### Computed density and band gap of crystals of space group R3m

This table gives calculated values of the density and band gap for 9 crystals of space group R3m. All values come from OFR2 calculations run in VASP.

```
crystal,density (g/cm³),band gap (eV)
InCdPS,4.77,0.8
BaPbO3,8.27,0.0
BaNiIr2,10.88,0.0
ZrTiCN,6.17,0.0
Al3GaSb4,4.58,0.8
BaTiO3,6.08,2.4
GeTe,6.30,0.4
ScCdPS,3.63,2.0
BaZn2Ni,6.22,0.0
```

The density ranges from 3.63 g/cm³ for ScCdPS to 10.88 g/cm³ for BaNiIr2. If you compare the band gap and the density column, you will see that a larger band gap mostly goes with a lower density.

Not every pair fits. Take BaTiO3 (band gap 2.4 eV, density 6.08 g/cm³) and Al3GaSb4 (band gap 0.8 eV, density 4.58 g/cm³): BaTiO3 has the larger band gap, yet its density is higher. On average, the density is 7.86 g/cm³ for the 4 crystals that contain barium. For the remaining crystals it is 5.09 g/cm³.